# Computed distance to the site's neighbours and maximum gap near the Fermi level for point defects in crystals that contain selenium

For 9 point defects in crystals that contain selenium I ran LDA calculations in CP2K 2026.2 to get the distance to the site's neighbours and maximum gap near the Fermi level. The values are in the table.

| crystal | crystal structure | defect | mean distance to neighbours (Å) | max. gap near the Fermi level (eV) |
|---|---|---|---|---|
| InTlSe2 | I4/mcm | 12.5% Mg | 3.27 | 0.7 |
| Sn2SeS3 | P3m1 | 8.33% I | 3.00 | 0.5 |
| Sb2SeSI2 | Pmc2_1 | Te-doped, cell of 24 atoms | 2.89 | 1.0 |
| GaInSeS | – | Te-doped, sheet, cell of 36 atoms | 2.75 | 1.0 |
| Sb4Te3Se3 | – | P-doped, sheet, cell of 20 atoms | 2.61 | 0.5 |
| MoTeSe | P-6m2 | As-doped, cell of 24 atoms | 2.53 | 0.3 |
| Ga2SeS | R3m | 7.14% Cd | 2.53 | 0.8 |
| ZnSnSe2 | R3m | 25% Al | 2.37 | 0.4 |
| Cd3SeS2 | Cmc2_1 | 5.56% Al | 2.35 | 0.8 |

I find no clear relation between the distance to the site's neighbours and the maximum gap near the Fermi level in this table. The distance to the site's neighbours runs from 2.35 Å for Cd3SeS2 with 5.56% Al up to 3.27 Å for InTlSe2 with 12.5% Mg. ZnSnSe2 with 25% Al and Cd3SeS2 with 5.56% Al have nearly the same distance to the site's neighbours (2.37 Å and 2.35 Å), but clearly different maximum gaps near the Fermi level (0.4 eV and 0.8 eV).